Worked example with crystals that contain potassium and their effective electron mass and density

In this example we computed the effective electron mass and density of 13 crystals that contain potassium. Every calculation used PBE+D3(BJ) and was run in CP2K.

```
crystal       structure  electron mass (mₑ)  density (g/cm³)
K4AgAuBi2          C2/m               0.266            5.341
KAuF4            I4/mcm               3.117            4.835
K2ZnCdO3           P2_1               0.228            4.296
RbKSn2O3           R-3m               0.286            4.289
K4Zn3CdO6            P1               0.241            4.162
Cs3KF4            Pm-3m               0.459            4.036
K3TeF             Pm-3m               0.275            3.057
K6IBrO2          P4/mmm               0.342            2.747
Rb3KCl2F2            Pm               0.487            2.710
K3Sb           P6_3/mmc               0.119            2.360
K2Se       antifluorite               0.322            2.336
KNa2SbCl6          P4/m               0.243            2.261
K2S        antifluorite               0.363            1.831
```

The density was highest for K4AgAuBi2 at 5.341 g/cm³ and lowest for K2S at 1.831 g/cm³. We looked for a trend between the effective electron mass and the density and did not find one in this table. K4Zn3CdO6 and KNa2SbCl6 had nearly the same effective electron mass (0.241 mₑ and 0.243 mₑ), but their density differed clearly: 4.162 g/cm³ against 2.261 g/cm³.